## Results for crystals that contain sulfur: volume per atom, maximum zone-centre phonon frequency without LO shift and density

I have now computed volume per atom, maximum zone-centre phonon frequency without LO shift and density for 14 crystals that contain sulfur with SevenNet-0, running SevenNet, and the results are collected in the following table.

| crystal | structure | volume per atom (Å³) | max. phonon at Γ, no LO shift (cm⁻¹) | density (g/cm³) |
|---|---|---|---|---|
| TaSO | Cmmm | 15.4 | 559.1 | 8.24 |
| SrSnSO2 | P4/mmm | 17.4 | 550.8 | 5.18 |
| WS2 | Fd-3m | 17.5 | 409.4 | 7.85 |
| SrCuSO | Pmmm | 17.7 | 382.5 | 4.68 |
| PtS | P4_2/mmc | 19.1 | 389.2 | 9.85 |
| ZnHgS2 | R-3m | 19.3 | 262.1 | 7.11 |
| ScGa3Ge2S8 | C222 | 20.4 | 334.7 | 3.82 |
| LiGaSeS | I2_12_12_1 | 22.3 | 295.4 | 3.50 |
| Mg2Zn2SeS3 | P3m1 | 22.5 | 338.5 | 3.26 |
| MgAg2GeSe2S2 | Fmm2 | 24.9 | 316.9 | 4.47 |
| Sr2ZrHfS6 | P-3m1 | 25.5 | 372.5 | 4.15 |
| Mg3Se2S | P3m1 | 25.7 | 330.3 | 2.83 |
| La2TeS2 | P-3m1 | 30.5 | 208.2 | 5.11 |
| Pb6Te3SeS2 | P31m | 40.5 | 190.7 | 6.04 |

As far as I can see, the maximum zone-centre phonon frequency without LO shift tends to run against the volume per atom: where the volume per atom is larger, the maximum zone-centre phonon frequency without LO shift is usually lower. I note an exception in Sr2ZrHfS6 compared with ZnHgS2: its volume per atom is larger (25.5 Å³ versus 19.3 Å³), while its maximum zone-centre phonon frequency without LO shift is higher (372.5 cm⁻¹ versus 262.1 cm⁻¹).